Crystals that contain yttrium: minimum direct gap, effective electron mass and effective hole mass

The minimum direct gap, effective electron mass and effective hole mass shown here for 7 crystals that contain yttrium are calculated values. SIESTA was used, with revPBE as the method. All structures had been relaxed beforehand, with PBEsol. Unlike the other columns, the mean atomic mass follows directly from the formula.

| crystal | minimum direct gap (eV) | mean atomic mass (u) | electron mass (mₑ) | hole mass (mₑ) |
|---|---|---|---|---|
| Y2SiGeO7 (Cm) | 4.74 | 36 | 0.5 | 3.073 |
| YTaO4 (P2_1) | 3.34 | 56 | 1.4 | 1.880 |
| NaYGe2O6 (P4/mmm) | 1.86 | 35 | 0.2 | 1.820 |
| KY3TeSeS3 (P-6) | 1.21 | 68 | 0.7 | 0.773 |
| YSc2AlN4 (Cm) | 1.34 | 33 | 0.3 | 0.485 |
| YSc2AlN4 (I-4m2) | 0.41 | 33 | 0.2 | 0.341 |
| Rb2LuYMg8Sb8 (C2/m) | 0.50 | 80 | 0.3 | 0.193 |

The minimum direct gap of Y2SiGeO7, 4.74 eV, is the largest value in the table. At the other end, 0.41 eV is obtained for YSc2AlN4 (I-4m2). A tendency can be seen for the effective hole mass to be larger in crystals whose minimum direct gap is larger. This does not hold for every pair. YSc2AlN4 (Cm) has a larger minimum direct gap than KY3TeSeS3 (1.34 eV against 1.21 eV), but a smaller effective hole mass (0.485 mₑ against 0.773 mₑ).